# Computed Debye temperature and mean nearest-neighbour distance for crystals of three elements

The Debye temperature and mean nearest-neighbour distance of the 8 crystals of three elements in the following table are calculated values, obtained with PET-OMat-S as implemented in UPET.

\begin{tabular}{lrr}
\hline
crystal & elastic Debye temperature (K) & mean nearest-neighbour distance (Å) \\
\hline
Ni2AgTe4 (spinel) & 190 & 2.63 \\
Cu2PbO3 (Cmmm) & 308 & 2.04 \\
Co6AgIr (P-3m1) & 348 & 2.48 \\
ZnFe6Si (R-3m) & 399 & 2.41 \\
Co2NiPd (Pmm2) & 405 & 2.51 \\
Mn2CrCo (Pmm2) & 515 & 2.45 \\
Ti3SeS2 (P-6m2) & 562 & 2.50 \\
Zr3CN2 (P2\_1/m) & 650 & 2.30 \\
\hline
\end{tabular}

At one end of the range stands Zr3CN2, whose Debye temperature of 650 K is the highest in the table, and at the other end Ni2AgTe4, with 190 K. The values give no clear sign that the mean nearest-neighbour distance depends on the Debye temperature here.